This table gives the density of states near the Fermi level, minimum optical phonon frequency and volume per atom for 10 crystals that contain vanadium. The values come from calculations with PBEsol, done in the unnamed plane-wave code. The mean atomic mass in the table was not calculated. It is taken from the formula.

```
crystal	structure	DOS within 0.2 eV of the Fermi level (states/eV per atom)	min. optical phonon at Γ (cm⁻¹)	volume per atom (Å³)	mean atomic mass (u)
VAu2	Immm	1.090	117.3	15.905	148.3
Ti2V	Cmcm	1.356	76.9	15.358	48.9
V3Pb	Pm-3n	1.498	66.3	15.219	90.0
TaV2MoGe2	P4mm	0.751	81.5	14.597	87.3
VRuGe	P-6m2	0.737	79.6	13.762	74.9
VSi3	I4/mmm	0.763	99.7	12.716	33.8
NbVC	I-4m2	0.872	180.6	12.631	52.0
Zr2VC3	P-3m1	0.405	159.2	11.335	44.9
Nb3VCN3	P3m1	0.416	131.7	10.264	48.0
ZrTiVN3	P3m1	0.494	165.9	9.822	38.7
```

The table shows an inverse link. A higher minimum optical phonon frequency mostly comes with a smaller volume per atom. Compare VAu2 with VRuGe. The minimum optical phonon frequency is higher for VAu2 (117.3 cm⁻¹) than for VRuGe (79.6 cm⁻¹). Still, the volume per atom of VAu2 is larger, at 15.905 Å³ against 13.762 Å³. At the top of the range in minimum optical phonon frequency stands NbVC, with 180.6 cm⁻¹. At the bottom stands V3Pb, with 66.3 cm⁻¹.